# Ionisation energy, band gap and electron affinity in a set of films with (001) faces

The ionisation energy, band gap and electron affinity tabulated here were calculated for 9 films with (001) faces. The calculations used PBE0@PBE and were run in GPAW. The crystal structures were relaxed beforehand with r2SCAN, a different method from the one used for the values here.

```
crystal,crystal structure,film,ionisation energy (eV),band gap (eV),electron affinity (eV)
Li4HN(001),I4_1/a,4.9 Å,3.68,2.671,1.0
BaSe(001),rock salt,16.7 Å,5.24,3.488,1.8
Ge(001),diamond,"4.3 Å, H-capped",6.24,3.861,2.4
MgO(001),rock salt,10.5 Å,6.89,5.906,1.0
AgCl(001),rock salt,16.6 Å,7.06,3.248,3.8
MgGeO2(001),Pnma,5.0 Å,7.08,4.753,2.3
HfSnO4(001),P2_1/c,5.3 Å,8.51,4.999,3.5
CsClO4(001),F-43m,4.0 Å,8.57,7.841,0.7
SiO2(001),C2/c,3.4 Å,10.13,7.505,2.6
```

- The largest band gap in the table belongs to CsClO4(001) (7.841 eV). The smallest band gap belongs to Li4HN(001) (2.671 eV).
- Crystals with a larger band gap tend, on the whole, to have a higher ionisation energy as well.
- One departure from the trend involves Ge(001) and AgCl(001). The band gap is 3.861 eV for Ge(001) and 3.248 eV for AgCl(001), whereas the ionisation energy is 6.24 eV and 7.06 eV respectively, so the ionisation energy of Ge(001) is lower despite its larger band gap.
- Splitting the table, the 5 entries that contain oxygen average 6.201 eV in band gap, compared with 3.317 eV for the others.